# Crystals of space group R-3m compared by c-axis phonon-limited electron mobility at 300 K and shear modulus

Using Quantum ESPRESSO 7.5 at the PBEsol level, the c-axis phonon-limited electron mobility at 300 K and shear modulus were obtained for 8 crystals of space group R-3m. They are listed below. The mobility also draws on other calculations: HSE06 bands from VASP, and GGA electron–phonon couplings from Quantum ESPRESSO.

| crystal | c-axis phonon-limited electron mobility at 300 K (cm²/(V s)) | shear modulus (GPa) |
|---|---|---|
| ScAl2GaN4 | 171 | 168.79 |
| YScAl2N4 | 383 | 128.16 |
| NaSbN2 | 314 | 74.14 |
| KRhO2 | 16 | 73.19 |
| MgCdSe2 | 170 | 36.21 |
| MgPbSe2 | 122 | 30.71 |
| KInS2 | 125 | 25.78 |
| KBiS2 | 21 | 24.55 |

On the whole, the c-axis phonon-limited electron mobility at 300 K is higher where the shear modulus is higher. The tendency does not hold for KRhO2 and KInS2. Although KRhO2 has the higher shear modulus of the two (73.19 GPa, 25.78 GPa), its c-axis phonon-limited electron mobility at 300 K of 16 cm²/(V s) is lower than the 125 cm²/(V s) of KInS2. At 168.79 GPa, the shear modulus of ScAl2GaN4 is the highest in the table. That of KBiS2, 24.55 GPa, is the lowest.